Here we summarize rev-vdW-DF2 calculations in CP2K 2026.2 of the band gap and effective hole mass for 18 crystals that contain nitrogen. The structures used here come from an earlier relaxation with PBE. The mean atomic mass is not a result of the calculations. It follows directly from the formula.

```
crystal,mean atomic mass (u),band gap (eV),hole mass (mₑ)
Ga4P3N (P-4m2),48.23,0.407,0.14
Sc4InN5 (Immm),36.47,0.590,0.46
YSc3Al4N8 (R-3m),27.73,0.714,0.47
InBN2 (P3m1),38.41,0.770,0.34
Y4Sc2AlInN8 (P1),43.71,0.958,0.75
TaInN2F2 (P-4m2),60.30,1.167,0.55
Al3GaIn2P2N4 (P1),41.52,1.344,0.66
Sc3Al4InN8 (R-3m),29.35,1.406,0.49
ScAl2InN4 (R-3m),33.72,1.466,0.68
Y2InN3 (C2/m),55.78,1.567,0.83
ZnGeN2 (Pna2_1),41.51,1.696,0.45
Y2AlBN4 (Cm),33.95,1.758,1.89
ScBN2 (Pna2_1),20.95,1.781,1.05
ScBN2 (P3m1),20.95,2.026,1.12
Sc3AlGa2B2N8 (C2),27.19,2.397,1.24
ZrSi5N8 (Pm),24.55,2.521,1.16
HfSi5N8 (Pm),30.78,2.796,1.15
ZnSiN2 (Pna2_1),30.37,3.155,1.15
```

- If you sort the crystals by effective hole mass, the band gap mostly increases along with it, though a few crystals break the pattern.
- One exception is Y4Sc2AlInN8, with an effective hole mass of 0.75 mₑ and a band gap of 0.958 eV, compared with ZnGeN2, with an effective hole mass of 0.45 mₑ and a band gap of 1.696 eV. Its effective hole mass is larger, but its band gap is smaller.
- The mean effective hole mass is 1.13 mₑ for the 5 crystals that contain boron and 0.69 mₑ for all others.

Not every crystal here is known to be makeable. Calculations like these cannot show that, and some of the crystals exist only on paper.